I used VASP with LDA to calculate the mean nearest-neighbour distance and minimum direct gap for 9 crystals that contain tin. The table gives the values I obtained. The mean atomic mass follows from the formula of each crystal and was not obtained from the calculations.

```
crystal	structure	mean nearest-neighbour distance (Å)	mean atomic mass (u)	minimum direct gap (eV)
Sn3As4	P-43m	2.63	94	0.7
Tl2SnBiAsS6	P3	2.56	91	0.8
HgSnS3	R-3	2.47	83	0.6
SrGaSnH	P3m1	2.15	69	0.7
Mg2SiSnAs4	I-4	2.44	62	1.1
CaSn2O5	Cmcm	2.05	45	1.8
HfSiGeSnO8	P-1	1.85	44	2.3
TiSnO3	cubic perovskite	2.10	43	0.9
Si3SnO8	Cmmm	1.80	28	3.6
```

Crystals with a larger minimum direct gap mostly have a smaller mean nearest-neighbour distance, though this is a tendency and not a strict rule. An example that breaks the pattern is Sn3As4 compared with HgSnS3. Its minimum direct gap (0.7 eV) is larger than that of HgSnS3 (0.6 eV), and still its mean nearest-neighbour distance (2.63 Å) is larger than the 2.47 Å of HgSnS3. Of all the crystals in the table, Si3SnO8 has the largest minimum direct gap (3.6 eV) and HgSnS3 the smallest (0.6 eV). For the 3 crystals that contain silicon, I got a mean minimum direct gap of 2.3 eV, compared with 0.9 eV for all other crystals in the table. These results do not show that each crystal can be made. Some of them exist only on paper.